Net spin moment per atom, work function and density of states near the Fermi level of films with (100) faces

The net spin moment per atom, work function and density of states near the Fermi level shown for these 16 films with (100) faces are calculated values, obtained with PBEsol in the unnamed code.

```
crystal            crystal structure                     film  net moment per atom (μB)  work function (eV)  DOS within 0.2 eV of the Fermi level (states/eV per atom)
VO2(100)                           –   11 Å, O at the surface                       0.3                 5.7                                                        0.5
VMnO4(100)                      Cmmm                    9.4 Å                       0.6                 6.3                                                        0.3
Sr2Fe2Se2OF2(100)             I4/mmm                    8.0 Å                       0.8                 3.5                                                        0.5
ThCo2Si2(100)                 I4/mmm                    4.0 Å                       0.0                 4.2                                                        0.5
Co2Ni3Pd(100)                      –   8 Å, Co at the surface                       1.0                 4.4                                                        1.3
Fe2Co3NiPt(100)                    –  10 Å, Pt at the surface                       1.6                 5.2                                                        1.0
MgMnGe(100)                   P4/nmm                    7.7 Å                       0.7                 4.3                                                        0.6
FeCoNi(100)                     I4mm                    4.9 Å                       1.7                 4.6                                                        1.2
Ti3Cr2N5(100)                   C2/m                    8.5 Å                       0.3                 3.7                                                        0.4
Fe3NiRu(100)                       –  12 Å, Ru at the surface                       1.6                 4.8                                                        1.4
MnFeB2(100)                   Pmn2_1                    7.4 Å                       0.8                 4.8                                                        0.5
YMnAl(100)                    P4/nmm                    8.4 Å                       0.8                 3.7                                                        0.9
TiVO4(100)                   P-42_1m                    4.6 Å                       0.2                 5.2                                                        0.4
Zn2CdRu(100)                       –   7 Å, Cd at the surface                       0.1                 4.6                                                        0.6
CoNiCu(100)                     I4mm                    4.9 Å                       0.8                 4.5                                                        1.3
MnCoTeC(100)                  Pmn2_1                    8.8 Å                       0.3                 4.6                                                        0.8
```

No clear link between density of states near the Fermi level and work function emerges from these rows. The 3 crystals that contain vanadium have a mean work function of 5.7 eV, against 4.4 eV for the rest.